Young's modulus, formation energy and bulk modulus of crystals of space group Pnma

The table below lists the Young's modulus, formation energy and bulk modulus of 6 crystals of space group Pnma, as calculated with PBEsol in GPAW. Unlike the other columns, the mean atomic mass is determined by the formula alone and was not calculated.

```
crystal,Young's modulus (GPa),mean atomic mass (u),formation energy (eV/atom),bulk modulus (GPa)
TiCu,125.46,55.71,-0.049,136
NaMgF3,108.08,20.86,-3.225,74
SrH2,64.40,29.88,-0.591,41
BaHfTe3,62.90,139.72,-1.146,47
SnS,59.20,75.38,-0.504,37
BaH2,43.77,46.45,-0.543,34
```

As a rule, those crystals whose bulk modulus is higher also have a Young's modulus that is higher. Not every pair follows the trend. BaHfTe3, whose bulk modulus is higher than that of SrH2 (47 GPa versus 41 GPa), has a Young's modulus of 62.90 GPa, which is lower than the 64.40 GPa found for SrH2.